Crystals with the cubic Laves structure: linear thermal expansion coefficient at 300 K and lattice parameter a

We look at 10 crystals with the cubic Laves structure. The table gives their linear thermal expansion coefficient at 300 K and lattice parameter a. The values were calculated in VASP 6.6.1 with PBEsol. The mean atomic mass does not come from the calculations. It is found from the formula alone.

```
crystal	mean atomic mass (u)	linear thermal expansion at 300 K (×10⁻⁶/K)	a (Å)
Cu2Pt	107.39	13.99	6.69
Cu2Au	108.02	17.40	6.82
CaNi2	52.49	13.48	7.07
NaPt2	137.72	9.54	7.48
CaIr2	141.51	10.02	7.49
ScAl2	32.97	11.61	7.53
YAl2	47.62	11.29	7.81
BaPt2	175.83	11.23	7.89
LaAl2	64.29	11.43	8.06
RbBi2	167.81	24.93	9.53
```

In this table, knowing the linear thermal expansion coefficient at 300 K does not tell us much about the mean atomic mass.